**Calculated density and lattice parameter a for crystals of space group P6_3/mmc that contain selenium**

Listed below are the density and lattice parameter a of 8 crystals of space group P6_3/mmc that contain selenium. The values were calculated with the unnamed plane-wave code at the rVV10 level.

```
crystal,density (g/cm³),a (Å)
WSe2,8.8,3.35
MoSe2,6.6,3.36
TaSe2,8.1,3.50
NbSe2,6.0,3.51
NiSe2,6.0,3.54
SiSe2,4.8,3.57
PdSe2,6.7,3.69
GaSe,4.8,3.84
```

The upper end of the lattice parameter a range is occupied by GaSe (3.84 Å) and the lower end by WSe2 (3.35 Å). A larger lattice parameter a is generally accompanied by a lower density, although the trend is not strict. This tendency is not followed by PdSe2 and NbSe2. Although the lattice parameter a of PdSe2 is larger (3.69 Å against 3.51 Å), its density of 6.7 g/cm³ is higher than the 6.0 g/cm³ of NbSe2. A close match in lattice parameter a between TaSe2 (3.50 Å) and NbSe2 (3.51 Å) is not reflected in the density, which amounts to 8.1 g/cm³ and 6.0 g/cm³, respectively.